# Calculated maximum atomic spin moment and Fermi velocity of crystals that contain nickel

Calculated maximum atomic spin moment and Fermi velocity are tabulated for 13 crystals that contain nickel. Calculations were done with LDA in SIESTA. No calculation was needed for the mean atomic mass, which follows directly from the formula.

| crystal | max. spin moment of an atom (μB) | mean Fermi velocity (×10⁵ m/s) | mean atomic mass (u) |
|---|---|---|---|
| MnFe2Ni (P2/m) | 1.228 | 2.443 | 56.33 |
| FeNi (Pmmn) | 2.325 | 2.418 | 57.27 |
| MnCoNi2 (Pmmm) | 1.556 | 1.807 | 57.81 |
| CoNiCu2 (P3m1) | 1.435 | 3.229 | 61.18 |
| MnNi2Pd (R3m) | 0.317 | 2.433 | 69.69 |
| FeNi2Pd (R3m) | 2.596 | 2.646 | 69.91 |
| Ni3Pd (Pmm2) | 0.683 | 1.795 | 70.62 |
| FeNiPd (Imm2) | 2.808 | 3.696 | 73.65 |
| CoNiPd2 (P3m1) | 1.816 | 2.808 | 82.62 |
| CoNiPd2 (Pmmm) | 1.821 | 2.856 | 82.62 |
| CoNiCuIr (P3m1) | 1.621 | 2.561 | 93.35 |
| FeNiPt (P3m1) | 2.744 | 4.023 | 103.21 |
| Ni2ReSn (Heusler) | 0.000 | 1.915 | 105.58 |

- Where the maximum atomic spin moment is larger, the Fermi velocity is usually higher as well.
- Against this trend, the Fermi velocity of FeNi (2.418 ×10⁵ m/s) is lower than that of CoNiCu2 (3.229 ×10⁵ m/s), even though the maximum atomic spin moment of FeNi (2.325 μB) is larger than that of CoNiCu2 (1.435 μB).
- A further exception is found for MnCoNi2 and MnNi2Pd: MnCoNi2 has the larger maximum atomic spin moment (1.556 μB against 0.317 μB), yet its Fermi velocity is lower than that of MnNi2Pd (1.807 ×10⁵ m/s against 2.433 ×10⁵ m/s).
- Of all entries, FeNiPt has the highest Fermi velocity (4.023 ×10⁵ m/s) and Ni3Pd the lowest (1.795 ×10⁵ m/s).
- Averaged over the 5 crystals that contain iron, the Fermi velocity is 3.045 ×10⁵ m/s. Over the remaining crystals it is 2.425 ×10⁵ m/s.